Table of Fermi velocity and density of states near the Fermi level for crystals of two elements

The Fermi velocity and density of states near the Fermi level of 16 crystals of two elements were calculated with G0W0@PBEsol. The program was VASP 6.6.1. The results are in the table. The atomic positions and cells had already been relaxed with r2SCAN. Note the mean atomic mass column. It is taken from the formula, not from the calculations.

```
crystal   structure  mean Fermi velocity (×10⁵ m/s)  mean atomic mass (u)  DOS within 0.2 eV of the Fermi level (states/eV per atom)
ScSe      rock salt                           7.150                  62.0                                                       0.57
GaPd      CsCl type                           8.754                  88.1                                                       0.36
NiSi2      fluorite                           5.047                  38.3                                                       0.29
AlPt      CsCl type                          10.037                 111.0                                                       0.34
TaC       rock salt                          10.355                  96.5                                                       0.29
NbS       NiAs type                           5.651                  62.5                                                       0.67
CuPt      CsCl type                           2.985                 129.3                                                       1.27
AlPt3    Cu3Au type                           3.920                 153.1                                                       0.54
Cr2Al        I4/mmm                           2.699                  43.7                                                       0.84
ZrN       rock salt                          10.738                  52.6                                                       0.32
GaPt      CsCl type                           8.261                 132.4                                                       0.42
CdTe      rock salt                           5.521                 120.0                                                       0.43
TaC         WC type                           3.637                  96.5                                                       0.83
NbC         WC type                           3.478                  52.5                                                       0.84
TiRh         P4/mmm                           3.734                  75.4                                                       1.06
AgRu      CsCl type                           3.630                 104.5                                                       1.41
```

The density of states near the Fermi level and the Fermi velocity mostly move in opposite ways. A crystal with a higher density of states near the Fermi level usually has a lower Fermi velocity. Compare GaPt and NiSi2. The density of states near the Fermi level is higher for GaPt, 0.42 states/eV per atom against 0.29 states/eV per atom. Still, the Fermi velocity of GaPt is higher, 8.261 ×10⁵ m/s against 5.047 ×10⁵ m/s. ZrN has the highest Fermi velocity in the table, 10.738 ×10⁵ m/s. The lowest Fermi velocity belongs to Cr2Al, with 2.699 ×10⁵ m/s.